Below are elastic constant C33 and density of 13 crystals of space group R3m, calculated with PET-OMat-S using UPET. Mean atomic masses are from the formulas, not from the runs.

```
crystal,C33 (GPa),density (g/cm³),mean atomic mass (u)
Ge2SnPb,79.4,6.16,117.79
MgIrSb2,51.2,6.42,115.01
ZrHf3CN3,398.6,11.76,85.09
AlTlAsP,112.8,5.43,84.31
AlGa6Sb4As3,104.0,5.01,82.65
Al2In2SbAs3,101.6,4.68,78.77
Ga2In5As3P4,114.2,4.81,75.87
TaGeC2,335.1,8.61,69.40
Zr3HfCN3,387.6,8.56,63.27
Al5Ga3B2As10,156.0,4.26,55.75
TiMoN,340.7,7.06,52.61
Al2Co2Cu,247.8,6.09,47.08
HfTi3C3N,462.8,7.25,46.52
```

The elastic constant C33 ranges from 51.2 GPa for MgIrSb2 to 462.8 GPa for HfTi3C3N. A higher elastic constant C33 usually goes with a lower mean atomic mass.

ZrHf3CN3 and Al5Ga3B2As10 go against this: ZrHf3CN3 has the higher elastic constant C33 (398.6 GPa vs 156.0 GPa), yet its mean atomic mass is higher (85.09 u vs 55.75 u). The elastic constant C33 averages 397.4 GPa over the 4 crystals that contain nitrogen and 144.7 GPa over the rest.